Table of density of states near the Fermi level, maximum atomic spin moment and degree of spin polarisation near the Fermi level for crystals of three elements

The table lists density of states near the Fermi level, maximum atomic spin moment and degree of spin polarisation near the Fermi level for 9 crystals of three elements, calculated at the LDA (VWN) level with FLEUR MaX-R8.1. All crystal structures are those relaxed with rev-vdW-DF2 before the present runs.

| crystal | DOS within 0.2 eV of the Fermi level (states/eV per atom) | max. spin moment of an atom (μB) | degree of spin polarisation (%) |
|---|---|---|---|
| VSn2S6 (P-3m1) | 0.33 | 1.07 | 83 |
| MnTeS (P-6m2) | 0.65 | 1.61 | 71 |
| VCrTe4 (P2/m) | 0.78 | 2.61 | 68 |
| V2Ge2O5 (P-3m1) | 0.44 | 0.97 | 58 |
| CrPtS4 (P2/m) | 0.44 | 2.35 | 46 |
| ReSnS4 (P3m1) | 0.53 | 0.52 | 45 |
| Cr2TeSe (P4mm) | 1.01 | 0.21 | 28 |
| CoAuSn4 (C2/m) | 0.64 | 0.43 | 7 |
| TaCrTe4 (P2/m) | 0.45 | 2.58 | 2 |

The table gives no sign of a systematic relation between degree of spin polarisation near the Fermi level and density of states near the Fermi level. Cr2TeSe has the highest density of states near the Fermi level in the table (1.01 states/eV per atom), and VSn2S6 has the lowest density of states near the Fermi level (0.33 states/eV per atom). The mean density of states near the Fermi level is 0.72 states/eV per atom for the 4 crystals that contain tellurium and 0.48 states/eV per atom for all others.